Computed density and density of states near the Fermi level across crystals of space group R-3m

Set: 13 crystals of space group R-3m. Quantities: density and density of states near the Fermi level. Source: PBEsol calculations in SIESTA. The mean atomic mass was not computed in these runs. It is set by the composition.

```
crystal     density (g/cm³)  DOS within 0.2 eV of the Fermi level (states/eV per atom)  mean atomic mass (u)
Zr3Hf2C5               9.13                                                      0.149                 69.07
Ca2N                   2.27                                                      0.283                 31.39
Li4InCuSn2             5.42                                                      0.313                 55.44
Zr5CN4                 7.21                                                      0.324                 52.42
Sc2GeS                 4.31                                                      0.334                 48.65
Ti2GaC                 5.49                                                      0.346                 44.37
Zr2Nb2C3N              7.39                                                      0.359                 52.29
Hf2BC                 12.15                                                      0.382                 94.95
AgSn2As2               7.04                                                      0.383                 99.03
Mg                     1.80                                                      0.385                 24.30
ZrWN2                 11.56                                                      0.461                 75.77
Nb5CN4                 8.27                                                      0.480                 53.26
AgSn2                  7.58                                                      0.483                115.10
```

A higher density usually goes with a higher mean atomic mass in this table. Compare Nb5CN4 and AgSn2As2. Nb5CN4 has the higher density, 8.27 g/cm³ against 7.04 g/cm³. Its mean atomic mass, 53.26 u, is still lower than the 99.03 u of AgSn2As2.

AgSn2As2 is less dense than Nb5CN4, although its atoms are heavier. The reason is volume. The volume per atom of AgSn2As2 is 23.3 Å³. For Nb5CN4 it is 10.7 Å³. Density is mass over volume per atom. Likewise, Zr2Nb2C3N does not follow the tendency when set against Li4InCuSn2. Its density is 7.39 g/cm³, while Li4InCuSn2 has 5.42 g/cm³. So Zr2Nb2C3N has the higher density. Its mean atomic mass of 52.29 u is still lower than the 55.44 u of Li4InCuSn2. Li4InCuSn2 has a higher mean atomic mass than Zr2Nb2C3N. Its volume per atom is larger, 17.0 Å³ against 11.7 Å³. Since density is mass over volume per atom, Li4InCuSn2 ends up less dense.